Below are distance to the site's neighbours and change in volume per atom of 9 point defects in crystals that contain germanium, all computed with r2SCAN using VASP 6.6.1.

| crystal | crystal structure | defect | mean distance to neighbours (Å) | change in volume (%) |
|---|---|---|---|---|
| Si3Ge3Sn2 | P3m1 | 12.5% In | 2.5529 | -0.36 |
| Si9Ge | R3m | B-doped, cell of 30 atoms | 2.1044 | -2.75 |
| SiGe2Sn | I-42d | Sb-doped, cell of 32 atoms | 2.7200 | 2.18 |
| Ni4Pd3SiGe4 | I4mm | Zn-doped, cell of 24 atoms | 2.6270 | 0.76 |
| Si7Ge4Sn | Cm | In-doped, cell of 36 atoms | 2.5335 | 1.32 |
| Ge5Sn3 | R3 | Si-doped, cell of 32 atoms | 2.4949 | -0.50 |
| Si3Ge7C6 | Cm | 16.7% P | 2.4209 | 7.47 |
| GeC | zinc blende | As-doped, cell of 32 atoms | 2.3106 | 4.43 |
| Sr3GeO5 | P-43m | Bi-doped, cell of 36 atoms | 2.0906 | 3.88 |

No clear link between the distance to the site's neighbours and the change in volume per atom appears here. The change in volume per atom spans from -2.75 % for B-doped Si9Ge to 7.47 % for Si3Ge7C6 with 16.7% P. Although B-doped Si9Ge and Bi-doped Sr3GeO5 nearly match in distance to the site's neighbours (2.1044 Å against 2.0906 Å), their changes in volume per atom are clearly apart, -2.75 % against 3.88 %.